Mean nearest-neighbour distance and surface energy of films with (110) faces

I calculated the mean nearest-neighbour distance and surface energy of 11 films with (110) faces with MACE-MPA-0, using MACE, and the values are collected in the table below.

```
crystal,crystal structure,film,mean nearest-neighbour distance (Å),surface energy (J/m²)
ZrTiC2(110),P4/mmm,6.8 Å,2.216,2.1
BeCo2Si(110),Heusler,5.6 Å,2.281,2.2
NiMoSi(110),half-Heusler,9.9 Å,2.357,1.8
Co2Pd(110),I4/mmm,7.5 Å,2.410,1.8
FeCo(110),CsCl type,7.9 Å,2.430,2.4
GaAs(110),zinc blende,8.0 Å,2.468,0.6
GaPt(110),P2_13,3.5 Å,2.522,1.0
Al3CuRu(110),I4mm,4.4 Å,2.559,1.3
MnAlCdCu(110),P4mm,6.0 Å,2.597,1.2
Ti2Ag(110),I4/mmm,10.4 Å,2.769,1.5
Cs2PbCl6(110),Fm-3m,15.3 Å,2.840,0.1
```

Where the surface energy is higher, the mean nearest-neighbour distance is mostly smaller. Ti2Ag(110) and GaAs(110) don't fit the trend. Although Ti2Ag(110) has the higher surface energy (1.5 J/m² versus 0.6 J/m²), its mean nearest-neighbour distance is larger: 2.769 Å against 2.468 Å. If I take only the 3 crystals that contain cobalt, the surface energy averages 2.1 J/m². The others average 1.2 J/m². The surface energy ranges from 0.1 J/m² for Cs2PbCl6(110) up to 2.4 J/m² for FeCo(110).